Crystals of space group Cc: bulk modulus and Debye temperature

I calculated the bulk modulus and Debye temperature of 13 crystals of space group Cc with PET-OMat-S, using UPET 0.3.1, and the table lists the results. The column of mean atomic mass needs no calculation, since the formula fixes it.

| crystal | mean atomic mass (u) | bulk modulus (GPa) | elastic Debye temperature (K) |
|---|---|---|---|
| HfAu2S3 | 111.4 | 5.81 | 90 |
| ScAgSeS | 66.0 | 50.72 | 163 |
| Au2SiS3 | 86.4 | 15.76 | 168 |
| Na3BSe2S | 38.5 | 14.44 | 215 |
| NbInBi | 138.9 | 76.23 | 229 |
| BeCd2Se3 | 78.5 | 51.73 | 239 |
| AlAgSeS | 61.5 | 56.85 | 240 |
| NbSnBi | 140.2 | 90.98 | 254 |
| AlGaInAs3 | 72.7 | 57.77 | 295 |
| PdPt3Si4 | 100.5 | 167.09 | 322 |
| WSnO5 | 54.6 | 82.71 | 398 |
| Ni2BC | 35.1 | 131.39 | 421 |
| HfGe2N4 | 54.3 | 142.43 | 499 |

The bulk modulus ranges from 5.81 GPa for HfAu2S3 to 167.09 GPa for PdPt3Si4. A higher bulk modulus mostly goes with a higher Debye temperature in this table. ScAgSeS has a higher bulk modulus than Na3BSe2S (50.72 GPa against 14.44 GPa), yet its Debye temperature is lower: 163 K against 215 K. Averaged over the 5 crystals that contain sulfur, the bulk modulus comes to 28.72 GPa, against 100.04 GPa for the rest. Calculations of this kind do not show whether all of these crystals can be made, and some of them exist only on paper.